Table of band gaps for crystals that contain lanthanum

Using VASP 6.6.1 with G0W0@r2SCAN, I obtained the band gaps of 6 crystals that contain lanthanum, listed in the table below. Prior to these calculations, the crystal structures were relaxed with r2SCAN. The column with the mean atomic mass is determined by the formula of each crystal rather than by the calculations.

```
crystal,structure,mean atomic mass (u),band gap (eV)
LaN,rock salt,76.5,0.29
LaSc3Bi2O9,Cm,55.7,3.20
LaYSc3BiO9,Cm,47.7,4.53
La3NbO7,Cmcm,56.5,4.61
LaY2Sc3O9,Cm,39.7,5.10
LaScAl2O6,P-3m1,33.4,5.36
```

LaScAl2O6 has the largest band gap in the table, at 5.36 eV, while the smallest band gap, 0.29 eV, belongs to LaN. Crystals with a higher mean atomic mass tend to have a smaller band gap, although the trend is not without exceptions. The tendency does not hold for La3NbO7 and LaSc3Bi2O9. The mean atomic mass of La3NbO7 is higher (56.5 u, against 55.7 u for LaSc3Bi2O9). Its band gap is larger (4.61 eV, against 3.20 eV).